The table lists the minimum direct gap, ionisation energy and electron affinity of 8 films that contain oxygen, which we calculate with LDA in VASP. A relaxation with HSE06 provides the crystal structures used here.

| crystal | crystal structure | film | minimum direct gap (eV) | ionisation energy (eV) | electron affinity (eV) |
|---|---|---|---|---|---|
| CaSnO3(10-11) | R-3 | 18.2 Å | 2.22 | 5.359 | 3.202 |
| Zn2GaNO2(100) | Cmc2_1 | 4.8 Å | 1.60 | 5.757 | 4.152 |
| HfGeO4(101) | I4_1/a | 13.2 Å | 3.52 | 6.508 | 3.079 |
| ZrGe2O6(10-11) | P-31m | 12.4 Å | 3.25 | 7.402 | 4.227 |
| HfO2(100) | P2_1/c | 5.0 Å | 3.61 | 7.657 | 4.094 |
| AlCuO2(10-10) | P6_3/mmc | 12.3 Å | 2.11 | 5.214 | 3.700 |
| K2Ge2Pb2O7(10-10) | P-3 | 15.0 Å | 2.47 | 4.998 | 2.534 |
| ZnSiO3(11-20) | R-3 | 7.1 Å | 2.89 | 7.311 | 4.423 |

The largest minimum direct gap belongs to HfO2(100), with 3.61 eV. At the other end, the minimum direct gap of Zn2GaNO2(100) is smallest, with 1.60 eV. A larger minimum direct gap largely goes together with a higher ionisation energy, though not for every pair of crystals. K2Ge2Pb2O7(10-10) departs from this trend: its minimum direct gap is larger than that of Zn2GaNO2(100) (2.47 eV against 1.60 eV), yet its ionisation energy is lower (4.998 eV against 5.757 eV).